Calculated minimum direct gap and effective hole mass for crystals of four elements

I ran PBE calculations in PySCF 2.15.1 for 7 crystals of four elements, and the table gives their minimum direct gap and effective hole mass. The geometries come from a prior relaxation carried out with rev-vdW-DF2. The mean atomic mass in the table is not a result of the calculations. It follows from the formula of each crystal.

| crystal | minimum direct gap (eV) | mean atomic mass (u) | hole mass (mₑ) |
|---|---|---|---|
| Ge4TeSeS2 (Pmm2) | 0.459 | 70.2 | 0.12 |
| SnPbTeSe (Pmn2_1) | 0.587 | 133.1 | 0.21 |
| Ge4TeSe2S (Pm) | 0.689 | 76.0 | 0.49 |
| AlB3PN3 (P-6m2) | 0.553 | 16.6 | 0.55 |
| WMoTe2Se2 (P-6m2) | 0.409 | 115.5 | 0.62 |
| NbReW2Se8 (Pmm2) | 0.973 | 106.5 | 0.97 |
| Ge2SbAsS5 (P3m1) | 0.516 | 55.8 | 0.98 |

At the top of the minimum direct gap range is NbReW2Se8 with 0.973 eV, and at the bottom is WMoTe2Se2 with 0.409 eV. Knowing the mean atomic mass of a crystal in this set says little about its minimum direct gap. These results say nothing about whether every crystal here can be made. Some are known only from calculations.